### Results for crystals that contain silicon: band gap, density and volume per atom

Below are 13 crystals that contain silicon with their band gap, density and volume per atom. The values come from calculations with LAK, run in VASP. The mean atomic mass was not calculated with the other values. It is taken from the formula. Not all of these crystals may be possible to make. The calculations do not show this. Some are known only on paper.

\begin{tabular}{lrrrrr}
\hline
crystal & structure & band gap (eV) & mean atomic mass (u) & density (g/cm³) & volume per atom (Å³) \\
\hline
CoNi2RuSi8 & P2/m & 0.0 & 41.84 & 5.14 & 13.505 \\
IrSi & P2\_13 & 0.0 & 110.15 & 13.60 & 13.454 \\
CoPtRuSi6 & Imm2 & 0.0 & 58.18 & 6.74 & 14.328 \\
Si3N4 & Fd-3m & 4.4 & 20.04 & 4.02 & 8.282 \\
Si3Ge & P-4m2 & 0.9 & 39.22 & 3.07 & 21.223 \\
HfTi2Ni2Si3 & Pm & 0.0 & 59.48 & 6.63 & 14.906 \\
ZrFe2Si2 & I4/mmm & 0.0 & 51.82 & 6.20 & 13.880 \\
TiPt3Si4 & Pm & 0.0 & 93.18 & 9.92 & 15.600 \\
Si5Ge & P-3m1 & 0.8 & 35.51 & 2.82 & 20.903 \\
Si7Sn & Amm2 & 0.7 & 39.41 & 2.95 & 22.203 \\
SiGe2Sn & R3m & 0.0 & 73.01 & 4.63 & 26.199 \\
Si3Ge5Sn2 & Imm2 & 0.6 & 68.48 & 4.52 & 25.162 \\
ZrCoPt2Si4 & Pm & 0.0 & 81.58 & 8.91 & 15.212 \\
\hline
\end{tabular}

In general, the higher the density, the higher the mean atomic mass. This does not hold for CoPtRuSi6 and SiGe2Sn. CoPtRuSi6 has the higher density of the two, 6.74 g/cm³ against 4.63 g/cm³. Its mean atomic mass of 58.18 u is lower than the 73.01 u of SiGe2Sn. Density is mean atomic mass over volume per atom. The atoms of SiGe2Sn are heavier than those of CoPtRuSi6. But the volume per atom is 26.199 Å³, against 14.328 Å³. So SiGe2Sn is the less dense of the two. Averaged over the 4 crystals that contain germanium, the density is 3.76 g/cm³. For the others it is 7.12 g/cm³. Of these crystals, IrSi has the highest density, at 13.60 g/cm³. Si5Ge has the lowest density, at 2.82 g/cm³.